## Films with (110) faces: band gap and electron affinity

The table lists band gap and electron affinity for 9 films with (110) faces. All values were calculated at the PBEsol level with the unnamed plane-wave code.

| crystal | crystal structure | film | band gap (eV) | electron affinity (eV) |
|---|---|---|---|---|
| SiGe(110) | zinc blende | 13.7 Å, H-capped | 0.8 | 3.59 |
| ScAlN2(110) | P4/mmm | 19.3 Å | 0.9 | 2.71 |
| Ti3Pb2O8(110) | C2/m | 5.3 Å | 2.7 | 2.90 |
| ZnMoO4(110) | P2/c | 7.2 Å | 2.4 | 5.53 |
| GaP(110) | – | 10 Å, P at the surface | 0.9 | 4.47 |
| CdTe(110) | – | 9 Å, Te at the surface | 1.4 | 3.85 |
| HC2N3(110) | Cmc2_1 | 3.9 Å | 2.6 | 3.89 |
| SnSiO4(110) | C222_1 | 15.4 Å | 2.6 | 5.72 |
| TaAgS3(110) | Cmcm | 6.5 Å | 0.4 | 5.06 |

Electron affinity: maximum 5.72 eV for SnSiO4(110), minimum 2.71 eV for ScAlN2(110). The values of electron affinity give no clear indication of band gap here.